Comparing mean nearest-neighbour distance, ionisation energy and minimum direct gap in films that contain bismuth

What the table holds is the mean nearest-neighbour distance, ionisation energy and minimum direct gap of 16 films that contain bismuth, and every value comes from a PBEsol calculation run in VASP.

```
crystal            crystal structure                    film  mean nearest-neighbour distance (Å)  ionisation energy (eV)  minimum direct gap (eV)
Na6BiSb(11-20)                 P-6m2                  10.7 Å                                 3.09                    3.45                     0.28
CuBiSeO(100)                  P4/nmm                   7.8 Å                                 2.27                    4.24                     0.50
GaBi(110)                zinc blende                   4.5 Å                                 2.71                    4.40                     1.00
GaInBiSb(11-20)                  R3m                   4.5 Å                                 2.70                    4.65                     1.15
Ga2InBiSb2(11-20)               P3m1                   4.5 Å                                 2.67                    4.69                     1.18
In5BiSb4(11-20)                  R3m                   4.6 Å                                 2.80                    4.72                     1.26
CdSnBiSb(11-20)                  R3m                   4.7 Å                                 2.77                    4.72                     0.68
Al2BiAs(11-20)                  P3m1                   8.5 Å                                 2.52                    4.76                     1.08
NaBiS2(11-20)                   R-3m                   8.0 Å                                 2.62                    4.77                     1.96
Bi2Sb2Te3Se3(010)               C2/m                   8.4 Å                                 2.72                    4.78                     0.70
NaBiSeS(11-20)                   R3m                   4.1 Å                                 2.60                    4.84                     2.34
BiSb3Te4Se2(010)                  Cm                   8.4 Å                                 2.74                    4.88                     0.80
Ba2Bi2Se3O2(010)                C2/m                   4.2 Å                                 2.37                    5.01                     2.35
BaLaHfBiO6(001)                    –  9 Å, Bi at the surface                                 2.16                    5.28                     2.98
Bi2O3(001)                   P-42_1c                   8.3 Å                                 2.14                    6.29                     1.77
BiPO4(001)                      Cmcm                   3.6 Å                                 1.66                    7.09                     3.09
```

If we look down the minimum direct gap column, BiPO4(001) has the largest minimum direct gap, 3.09 eV, while Na6BiSb(11-20) has the smallest minimum direct gap, 0.28 eV. As a rough rule in this table, a higher ionisation energy goes along with a larger minimum direct gap, with some exceptions. Not every pair fits. With 4.78 eV, Bi2Sb2Te3Se3(010) has a higher ionisation energy than Ga2InBiSb2(11-20) (4.69 eV), and still its minimum direct gap of 0.70 eV is smaller than that of Ga2InBiSb2(11-20), 1.18 eV. In ionisation energy, CdSnBiSb(11-20) and NaBiS2(11-20) are almost level, 4.72 eV against 4.77 eV. In minimum direct gap they are clearly apart, 0.68 eV against 1.96 eV. Split the table into the 7 crystals that contain antimony and the others, and the mean minimum direct gap is 0.86 eV for the first group and 1.90 eV for the second.